## Calculated gap between filled and empty levels and pair interaction energy for point defects in crystals that contain sulfur

The table below lists gap between filled and empty levels and pair interaction energy for 6 point defects in crystals that contain sulfur, all calculated with r2SCAN in the unnamed code.

```
crystal     crystal structure                                       defect  gap between filled and empty levels (eV)  pair interaction energy, negative for attraction (eV)
Li3NbS4                 P-43m     far pair of Cu dopants, cell of 32 atoms                                       2.2                                                   0.12
In2SeS2                I4_1md   close pair of Po dopants, cell of 40 atoms                                       1.4                                                   0.38
Zn2Cd2SeS3                R3m   close pair of Mg dopants, cell of 48 atoms                                       1.1                                                   0.02
HfSn3S8                  R-3m    close pair of P dopants, cell of 48 atoms                                       0.6                                                  -0.17
PtS                    P4_2/m  middle pair of Sb dopants, cell of 32 atoms                                       0.0                                                   0.64
ZnS                    P6_3mc    close pair of C dopants, cell of 32 atoms                                       0.0                                                  -0.17
```

Comparing pair interaction energy with gap between filled and empty levels across the table, I don't see a clear pattern.